Calculated density, lattice parameter c and volume per atom for crystals of space group Pmn2_1 that contain antimony

Here I have collected density, lattice parameter c and volume per atom for 9 crystals of space group Pmn2_1 that contain antimony. All values were calculated with PBE, using CP2K.

```
crystal  density (g/cm³)  c (Å)  volume per atom (Å³)
Al2SbAs            3.878  5.964                26.828
InAlSb2            4.796  7.467                33.349
Zr2AlSb            6.400  5.672                21.482
AlCu2Sb            6.625  5.082                17.284
CoSbS              6.729  5.865                17.501
AlNi2Sb            7.250  5.502                15.237
AlCo2Sb            7.696  5.227                14.381
FeSbAs             7.738  6.304                18.064
GaPt2Sb           12.877  6.291                18.751
```

In most pairs of crystals, the one with the larger lattice parameter c also has the larger volume per atom. Compare FeSbAs and Al2SbAs: lattice parameter c 6.304 Å and 5.964 Å, volume per atom 18.064 Å³ and 26.828 Å³. Here the crystal with the larger lattice parameter c has the smaller volume per atom, against the trend. Of all entries, InAlSb2 shows the largest lattice parameter c (7.467 Å) and AlCu2Sb the smallest (5.082 Å). Measured volumes are usually slightly smaller than those from PBE, so the calculated densities tend to be slightly too low.